For 19 crystals of space group Cm that contain oxygen, minimum optical phonon frequency, band gap and density were calculated with PBE, using VASP 6.6.1. The table gives the results.

| crystal | min. optical phonon at Γ (cm⁻¹) | band gap (eV) | density (g/cm³) |
|---|---|---|---|
| In2GeSnO7 | 77 | 1.5 | 5.602 |
| Mg2Zn3O5 | 105 | 1.5 | 4.385 |
| La4S5O | 61 | 2.2 | 4.719 |
| Ti2SnPb3O9 | 40 | 2.2 | 7.418 |
| ZrSnPb2O6 | 34 | 2.3 | 8.121 |
| HfIn2GeO7 | 79 | 2.4 | 6.154 |
| Mg3ZnO4 | 128 | 2.5 | 3.439 |
| ZrTiPb2O6 | 30 | 2.8 | 7.597 |
| Lu3GaO6 | 56 | 3.0 | 8.314 |
| ZrHfPb2O6 | 30 | 3.1 | 8.735 |
| La2LuAlO6 | -128 | 3.2 | 6.465 |
| Sc2GeSnO7 | 30 | 3.4 | 4.301 |
| Sc2TiSiO7 | 143 | 4.0 | 3.326 |
| Sc2TiGeO7 | 121 | 4.0 | 3.700 |
| Sc2HfGeO7 | 88 | 4.3 | 4.935 |
| Sc2SiGeO7 | 97 | 4.3 | 3.707 |
| Y2SiGeO7 | 92 | 4.4 | 4.245 |
| CsLiH4SO5 | 42 | 4.5 | 2.670 |
| MgBe3O4 | 211 | 5.5 | 2.893 |

Of all entries, MgBe3O4 shows the highest minimum optical phonon frequency (211 cm⁻¹) and La2LuAlO6 the lowest (-128 cm⁻¹). Sorting by density brings out an inverse trend. A higher density generally means a lower minimum optical phonon frequency. Against the trend, Mg2Zn3O5 has a higher density than CsLiH4SO5, 4.385 g/cm³ against 2.670 g/cm³, and a minimum optical phonon frequency that is higher, 105 cm⁻¹ against 42 cm⁻¹. Also against the tendency: HfIn2GeO7 has a higher density than Sc2GeSnO7 (6.154 g/cm³ and 4.301 g/cm³), while its minimum optical phonon frequency is higher (79 cm⁻¹ and 30 cm⁻¹). Split the table into the 3 crystals that contain magnesium and the rest. The mean minimum optical phonon frequency is 148 cm⁻¹ in the first group and 56 cm⁻¹ in the second.

Negative entries in the table are imaginary phonon frequencies. A structure with such a mode is not stable in this form.